Cadmium-doped crystals: change in volume per atom and maximum gap near the Fermi level

The table lists the change in volume per atom and maximum gap near the Fermi level of 9 cadmium-doped crystals, calculated with LDA in CP2K.

```
crystal  crystal structure                                                              defect  change in volume (%)  max. gap near the Fermi level (eV)
Zn2TeSe              P-4m2                                          Cd-doped, cell of 32 atoms                  1.38                               0.852
GaInN2                 R3m                                          Cd-doped, cell of 28 atoms                 −0.04                               0.245
AlSb           zinc blende                                          Cd-doped, cell of 54 atoms                  0.47                               1.077
AlAs           zinc blende                                          Cd-doped, cell of 32 atoms                  1.11                               1.394
HgCN2               P2_1/c                                          Cd-doped, cell of 32 atoms                 −1.88                               1.758
GaP            zinc blende                                          Cd-doped, cell of 32 atoms                  1.16                               1.401
AlAgTe2              I-42d                                          Cd-doped, cell of 32 atoms                  0.94                               1.112
InAlSb2                R3m  Cd-doped, −1% biaxial strain in the (0001) plane, cell of 28 atoms                  0.07                               0.520
ZnTe                P6_422                                          Cd-doped, cell of 24 atoms                  1.67                               0.501
```

No crystal in the table exceeds the maximum gap near the Fermi level of Cd-doped HgCN2, which is 1.758 eV, and none falls below that of Cd-doped GaInN2, which is 0.245 eV. Knowing the maximum gap near the Fermi level of a crystal in this table does not allow a useful estimate of its change in volume per atom.